Table of crystals that contain antimony with shear modulus, longitudinal speed of sound, Debye temperature and Poisson's ratio

8 crystals that contain antimony, each with its shear modulus, longitudinal speed of sound, Debye temperature and Poisson's ratio. The numbers come from my PET-OMat-S calculations in UPET.

| crystal | structure | shear modulus (GPa) | longitudinal speed of sound (km/s) | elastic Debye temperature (K) | Poisson's ratio |
|---|---|---|---|---|---|
| Cs4Sb3AsP2 | Cm | 5 | 2.01 | 102 | 0.282 |
| CuSbS2 | R-3m | 9 | 3.94 | 161 | 0.442 |
| Ga2In3Sb4As | Imm2 | 22 | 3.60 | 209 | 0.274 |
| AlGaIn2Sb4 | Cm | 22 | 3.71 | 215 | 0.269 |
| La4Bi3Sb | Pm-3m | 23 | 3.25 | 178 | 0.287 |
| Ga3In2SbAs4 | Cm | 29 | 4.15 | 261 | 0.258 |
| Al4Sb2AsP | Fmm2 | 35 | 5.37 | 343 | 0.257 |
| Al3Ga3Sb2As4 | Cm | 35 | 4.80 | 313 | 0.243 |

The Poisson's ratio ranges from 0.243 for Al3Ga3Sb2As4 to 0.442 for CuSbS2. Crystals with a higher Debye temperature mostly have a lower Poisson's ratio. One exception: CuSbS2 has a higher Debye temperature than Cs4Sb3AsP2, 161 K against 102 K, but its Poisson's ratio is higher, 0.442 against 0.282.

Not all of these crystals are known to be makeable. Some are only hypothetical, and calculations like these do not settle the question.